## Maximum atomic spin moment and density of states near the Fermi level of point defects in crystals that contain cobalt, calculated values

I calculated the maximum atomic spin moment and density of states near the Fermi level of 7 point defects in crystals that contain cobalt with LDA in SIESTA. The results are in the table. These values rest on structures relaxed with r2SCAN.

```
crystal,crystal structure,defect,max. spin moment of an atom (μB),DOS within 0.4 eV of the Fermi level (states/eV per atom)
MnFeCo3Ni3,P4mm,8.33% Pd,2.7,1.37
CoNi,R-3m,"Co-on-Ni antisite, cell of 32 atoms",1.6,1.30
CoNiB,Ima2,12.5% Mn,2.4,1.01
Fe6CoNi2Pd,P4mm,16.7% Ga,2.7,0.95
CoSi,CsCl type,"Zn-doped, cell of 32 atoms",0.2,0.82
CaCo2As2,I4/mmm,"Co vacancy, cell of 24 atoms",0.6,0.77
Al3CoCuIr,P4mm,"Ga-doped, cell of 24 atoms",0.0,0.33
```

There is a tendency for the density of states near the Fermi level to be higher in crystals whose maximum atomic spin moment is larger. Fe6CoNi2Pd with 16.7% Ga and the Co-on-Ni antisite in CoNi go against this. The maximum atomic spin moment of Fe6CoNi2Pd with 16.7% Ga is larger (2.7 μB against 1.6 μB), but its density of states near the Fermi level is lower (0.95 states/eV per atom against 1.30 states/eV per atom). The mean maximum atomic spin moment is 2.4 μB for the 4 crystals that contain nickel and 0.3 μB for the remainder.